Calculations with PET-OMat-S in UPET yielded the volumes per atom of 10 crystals of four elements, which are listed below. Only the mean atomic mass is taken directly from the formula rather than from the calculations.

```
crystal	mean atomic mass (u)	volume per atom (Å³)
Sc4AlGeC2 (P-6m2)	38	17.344
Ti2V2SiGe (P4mm)	50	14.887
Cs2LiVS4 (Fddd)	56	32.265
SrLiIn3P4 (P-43m)	63	26.974
La2LuYO6 (Pm)	64	14.878
NiRuSiGe (P2_1/m)	65	13.723
TiWPC (R3m)	69	12.877
TiTa2NbN4 (P3m1)	70	10.517
Co2NiPtGe4 (Pm)	83	14.277
Mn3In2Re3C2 (P4mm)	98	13.648
```

The volume per atom is largest for Cs2LiVS4 (32.265 Å³) and smallest for TiTa2NbN4 (10.517 Å³). As a rule, though not without exceptions, crystals whose mean atomic mass is higher have a smaller volume per atom. Not all crystals follow this pattern. The mean atomic mass is higher for Cs2LiVS4 (56 u) than for Sc4AlGeC2 (38 u), whereas the volume per atom of Cs2LiVS4 (32.265 Å³) is larger than that of Sc4AlGeC2 (17.344 Å³). Separating the 3 crystals that contain titanium from the others gives mean values of the volume per atom of 12.760 Å³ and 19.016 Å³, respectively. For SrLiIn3P4 and La2LuYO6, the mean atomic mass is almost equal (63 u and 64 u), but the volume per atom is 26.974 Å³ and 14.878 Å³, respectively.